**Table of maximum gap near the Fermi level and distance to the site's neighbours, point defects in crystals that contain oxygen**

Calculations with WC in SIESTA gave maximum gap near the Fermi level and distance to the site's neighbours for 11 point defects in crystals that contain oxygen. The results are listed below.

| crystal | crystal structure | defect | max. gap near the Fermi level (eV) | mean distance to neighbours (Å) |
|---|---|---|---|---|
| ZnO | zinc blende | 25% H | 2.1 | 1.902 |
| SrTiO3 | I4/mcm | Sc-doped, cell of 40 atoms | 2.0 | 2.041 |
| ZnCdC2O6 | R-3 | 25% Ga | 2.3 | 1.783 |
| SiO2 | C2 | Al-doped, cell of 24 atoms | 6.0 | 1.762 |
| LaYNb2O8 | C2 | Mo-doped, cell of 24 atoms | 2.4 | 1.885 |
| Mg3ZnO4 | Cm | 16.7% Al, −1.5% biaxial strain in the (11-20) plane | 1.6 | 1.844 |
| HfSnO4 | Cmmm | 6.25% F, +3% biaxial strain in the (001) plane | 1.6 | 2.252 |
| Mg3Zn2O5 | Immm | 10% As | 0.9 | 2.525 |
| Bi2SeO2 | I4/mmm | 10% In | 0.6 | 2.254 |
| Cu2PbO2 | C2/c | 25% Zn | 0.2 | 1.920 |
| ZnSnO3 | R-3 | 12.5% Ta | 1.3 | 2.012 |

Al-doped SiO2 has the largest maximum gap near the Fermi level in the table, 6.0 eV. The smallest maximum gap near the Fermi level belongs to Cu2PbO2 with 25% Zn, with 0.2 eV. Sorted by maximum gap near the Fermi level, the crystals show a mostly falling distance to the site's neighbours. A crystal with a larger maximum gap near the Fermi level usually has a smaller distance to the site's neighbours. Compare HfSnO4 with 6.25% F and Cu2PbO2 with 25% Zn. For HfSnO4 with 6.25% F, the maximum gap near the Fermi level is 1.6 eV, for Cu2PbO2 with 25% Zn it is 0.2 eV. So the maximum gap near the Fermi level of HfSnO4 with 6.25% F is larger. But the distance to the site's neighbours of HfSnO4 with 6.25% F, 2.252 Å, is larger than that of Cu2PbO2 with 25% Zn, 1.920 Å.